We calculated the density of states near the Fermi level and distance to the site's neighbours of 11 lead-doped crystals with PBE, using GPAW. The results are collected in the table.

| crystal | crystal structure | defect | DOS within 0.4 eV of the Fermi level (states/eV per atom) | mean distance to neighbours (Å) |
|---|---|---|---|---|
| Zr2AlAsTe2 | P-4m2 | Pb-doped, cell of 24 atoms | 0.30 | 2.9538 |
| CaBe2Ge2 | P4/nmm | Pb-doped, cell of 30 atoms | 0.15 | 2.5761 |
| Ti5C2N3 | C2/m | Pb-doped, cell of 30 atoms | 0.37 | 2.2906 |
| LiScSn | half-Heusler | Pb-doped, cell of 24 atoms | 0.37 | 3.0033 |
| VCo2Sn | Heusler | Pb-doped, cell of 32 atoms | 0.86 | 2.6638 |
| TaNb2C3 | P-3m1 | Pb-doped, cell of 24 atoms | 0.35 | 2.3630 |
| TiTaNbC3 | P3m1 | Pb-doped, cell of 24 atoms | 0.36 | 2.3464 |
| MoSiGe | I4mm | Pb-doped, cell of 27 atoms | 0.21 | 2.7898 |
| GaNi | CsCl type | Pb-doped, cell of 32 atoms | 0.48 | 2.6724 |
| Ta3Ga2 | P4/mbm | Pb-doped, cell of 30 atoms | 0.36 | 2.8106 |
| InBP2 | R3m | Pb-doped, cell of 28 atoms | 0.17 | 2.5936 |

No clear trend linked the distance to the site's neighbours to the density of states near the Fermi level in this set of crystals. Although their distances to the site's neighbours were close, 2.6638 Å for Pb-doped VCo2Sn and 2.6724 Å for Pb-doped GaNi, the density of states near the Fermi level differed clearly: 0.86 states/eV per atom against 0.48 states/eV per atom.